This table covers 17 point defects in crystals that contain nitrogen. For each of them it gives the density of states near the Fermi level and maximum shift of a host atom. The values come from PBEsol calculations run in VASP.

```
crystal,crystal structure,defect,DOS within 0.4 eV of the Fermi level (states/eV per atom),max. shift of a host atom (Å)
Al8C3N4,R-3m,"Al-on-C antisite (6-fold site), cell of 45 atoms",0.1,0.25
ZrTaN2,P-6m2,"C interstitial, cell of 37 atoms",0.3,0.73
HfN,rock salt,"B interstitial, cell of 33 atoms",0.3,1.49
ZrHf3C2N2,Pm,"N vacancy (next to 5 Hf and 1 Zr), cell of 31 atoms",0.2,0.07
TaVN,P4/nmm,"N interstitial, cell of 25 atoms",0.4,0.30
Zr2Nb3CN4,Cm,"N vacancy (site 3 of 4), cell of 29 atoms",0.4,0.11
WMoN2,P6_3/mmc,"O interstitial, cell of 33 atoms",0.3,0.36
Al3SbPN,Cm,"P vacancy, cell of 35 atoms",0.2,0.59
LiTa2InN4,I-4m2,"Li-on-In antisite, cell of 32 atoms",0.2,0.21
NbN,NiAs type,"Nb vacancy, cell of 35 atoms",0.3,0.10
HfTi2CN2,P3m1,"B interstitial, cell of 25 atoms",0.3,0.44
HfMoCN,P-6,"Mo-on-Hf antisite (3-fold site), cell of 36 atoms",0.3,0.11
Hf5CN4,Immm,"Hf vacancy (site 2 of 3), cell of 29 atoms",0.2,0.10
AlGaAsN,P3m1,"Ga vacancy, cell of 35 atoms",0.1,0.44
Ti2N,P4_2/mnm,"H interstitial, cell of 25 atoms",0.5,0.02
Hf4CN3,Pm-3m,"Hf vacancy (next to 6 N), cell of 31 atoms",0.2,0.08
HfTiVN3,P3m1,"V vacancy, cell of 23 atoms",0.4,0.09
```

The maximum shift of a host atom and the density of states near the Fermi level show no clear relation in this table.